# Crystals of space group I4/mmm that contain antimony: calculated lattice parameter a, bulk modulus and longitudinal speed of sound

For 6 crystals of space group I4/mmm that contain antimony I calculated the lattice parameter a, bulk modulus and longitudinal speed of sound with MACE-MPA-0, using MACE 0.3.16. The results are in the table.

| crystal | a (Å) | bulk modulus (GPa) | longitudinal speed of sound (km/s) |
|---|---|---|---|
| K5Sr2Sb3 | 5.71 | 16.09 | 3.144 |
| PrPd2Sb2 | 4.49 | 80.26 | 3.575 |
| SrCaSb | 4.89 | 33.68 | 4.027 |
| Sr4Sb2O | 5.00 | 41.16 | 4.049 |
| K2SrSb2O7 | 4.03 | 62.57 | 5.127 |
| Ba4BiSb2AsO12 | 6.00 | 120.10 | 5.422 |

There was a general tendency for a higher longitudinal speed of sound to go with a higher bulk modulus. One exception was Sr4Sb2O: its longitudinal speed of sound was higher than that of PrPd2Sb2 (4.049 km/s against 3.575 km/s), yet its bulk modulus was lower (41.16 GPa against 80.26 GPa). The longitudinal speed of sound ranged from 3.144 km/s for K5Sr2Sb3 up to 5.422 km/s for Ba4BiSb2AsO12.